We look at 12 crystals that contain bromine in this table. The minimum direct gap and volume per atom were calculated with rSCAN, using GPAW 26.7.0.

```
crystal    structure  minimum direct gap (eV)  volume per atom (Å³)
CuBr     zinc blende                    0.853                22.794
AgBr     zinc blende                    1.474                30.568
TlBr       rock salt                    2.387                37.040
Cs2BrF        P4/mbm                    4.603                35.597
NaBr       rock salt                    4.918                26.257
RbBr       CsCl type                    4.932                34.954
KBr        rock salt                    5.036                35.591
KBr        CsCl type                    5.041                30.957
CsBr       CsCl type                    5.131                40.285
LiBr        wurtzite                    5.537                25.203
LiBr     zinc blende                    5.555                25.143
LiBr       rock salt                    5.796                20.655
```

- Of all crystals here, LiBr (rock salt) has the largest minimum direct gap: 5.796 eV. CuBr has the smallest minimum direct gap: 0.853 eV.
- The volume per atom and the minimum direct gap do not follow each other in any clear way in this set.
- Look at LiBr (rock salt) 5.796 eV, NaBr 4.918 eV, KBr (rock salt) 5.036 eV. One element goes down the group, but the minimum direct gap does not change in one direction.
- Among the crystals that contain lithium, 3 in all, the mean minimum direct gap is 5.629 eV. Among the others it is 3.819 eV.
- Here is a pair with almost the same volume per atom: AgBr at 30.568 Å³, KBr (CsCl type) at 30.957 Å³. The minimum direct gap tells them apart. It is 1.474 eV for AgBr and 5.041 eV for KBr (CsCl type).